Crystals of space group P-3m1: volume per atom and net spin moment per atom

The following table contains calculated values of volume per atom and net spin moment per atom for 17 crystals of space group P-3m1. The calculations were carried out in VASP with PBE+U.

```
crystal      volume per atom (Å³)  net moment per atom (μB)
Al2FeF9                      12.9                     0.000
Mn2CrCu6F18                  12.6                     0.296
Sr2MnRhO6                    12.5                     0.400
Ba2NiOsO6                    13.8                     0.400
V2FeF9                       15.1                     0.000
Ba5Mn5O14                    14.7                     0.708
ScV2InO8                     14.3                     0.000
K2Mn2Bi2O7                   20.8                     0.615
Sr5V3Mn2O15                  12.6                     0.360
Eu3Ga4Si6                    22.2                     1.617
V2Tl4O7                      19.6                     0.000
K2Ni2Sb2O7                   18.7                     0.000
V2InMo4O17                   15.7                     0.042
Na2MnF6                      13.7                     0.333
MnNi2Cu3O6                   11.5                     0.500
Ba5V4O15                     13.6                     0.000
KNiMo2O8                     17.4                     0.083
```

The table can be split into the 6 crystals that contain vanadium and the rest. The mean net spin moment per atom is 0.067 μB for the first group and 0.450 μB for the second. A clear link between volume per atom and net spin moment per atom is not apparent in this set of crystals.